We ran PET-OMat-S calculations in UPET 0.3.1 for 7 crystals of 5 elements. The table shows the resulting density, formation energy and mean nearest-neighbour distance. The mean atomic mass does not come from the calculations. You can get it from the formula alone.

| crystal | density (g/cm³) | formation energy (eV/atom) | mean nearest-neighbour distance (Å) | mean atomic mass (u) |
|---|---|---|---|---|
| AlGa2InAsP3 (Ima2) | 4.08 | −0.3821 | 2.429 | 56 |
| AlGa4InAs3P3 (P1) | 4.41 | −0.3573 | 2.433 | 62 |
| La4MnFeCo2Si4 (I-42m) | 6.12 | −0.6152 | 2.570 | 75 |
| ZrHfNbNiSi4 (Pm) | 7.04 | −0.5523 | 2.485 | 67 |
| Ti4Ta2CrAlC4 (P-6m2) | 7.38 | −0.6279 | 2.249 | 57 |
| Zr2Hf2NbVN6 (P3m1) | 9.40 | −1.5294 | 2.215 | 64 |
| CoCu4IrWMo (Amm2) | 12.35 | 0.2013 | 2.502 | 98 |

Compare the mean nearest-neighbour distance and mean atomic mass columns. Mostly, where the mean nearest-neighbour distance is larger, the mean atomic mass is higher too. Take AlGa2InAsP3 and Zr2Hf2NbVN6. The mean nearest-neighbour distance of AlGa2InAsP3 is larger (2.429 Å vs. 2.215 Å), but its mean atomic mass is lower (56 u vs. 64 u). This goes against the trend. The mean nearest-neighbour distance is largest for La4MnFeCo2Si4 (2.570 Å) and smallest for Zr2Hf2NbVN6 (2.215 Å).